I calculated the mean nearest-neighbour distance and formation energy of 10 crystals of space group P2/m with PBEsol, using VASP, and the values are collected below. The mean atomic mass is taken from the formula and is not an output of the calculations.

```json
[
  {"crystal": "Y4Sc3AlN8", "mean atomic mass (u)": 39.35, "mean nearest-neighbour distance (Å)": 2.28, "formation energy (eV/atom)": -1.7844},
  {"crystal": "LiScTaS4", "mean atomic mass (u)": 51.58, "mean nearest-neighbour distance (Å)": 2.48, "formation energy (eV/atom)": -1.4287},
  {"crystal": "YSc4BN6", "mean atomic mass (u)": 30.30, "mean nearest-neighbour distance (Å)": 2.10, "formation energy (eV/atom)": -1.3293},
  {"crystal": "TaNb3S8", "mean atomic mass (u)": 59.68, "mean nearest-neighbour distance (Å)": 2.42, "formation energy (eV/atom)": -0.9608},
  {"crystal": "YScIn2N4", "mean atomic mass (u)": 52.44, "mean nearest-neighbour distance (Å)": 2.30, "formation energy (eV/atom)": -0.8947},
  {"crystal": "SrCaMg4Sb4", "mean atomic mass (u)": 71.20, "mean nearest-neighbour distance (Å)": 2.93, "formation energy (eV/atom)": -0.7336},
  {"crystal": "Sn6TeSe2S3", "mean atomic mass (u)": 91.17, "mean nearest-neighbour distance (Å)": 2.93, "formation energy (eV/atom)": -0.3875},
  {"crystal": "LiGa2Ag", "mean atomic mass (u)": 63.56, "mean nearest-neighbour distance (Å)": 2.73, "formation energy (eV/atom)": -0.1947},
  {"crystal": "LiGa2Cd", "mean atomic mass (u)": 64.70, "mean nearest-neighbour distance (Å)": 2.75, "formation energy (eV/atom)": -0.1291},
  {"crystal": "Ti2MnMo", "mean atomic mass (u)": 61.66, "mean nearest-neighbour distance (Å)": 2.53, "formation energy (eV/atom)": -0.0736}
]
```

Of all entries, Ti2MnMo shows the highest formation energy, at -0.0736 eV/atom, while the lowest formation energy belongs to Y4Sc3AlN8, at -1.7844 eV/atom. Crystals with a higher mean atomic mass mostly have a higher formation energy as well. Compared with Ti2MnMo, SrCaMg4Sb4 has a higher mean atomic mass (71.20 u against 61.66 u) and still a formation energy that is lower (-0.7336 eV/atom against -0.0736 eV/atom).

These calculations do not show whether all of these crystals can be made, and some of them exist only on paper.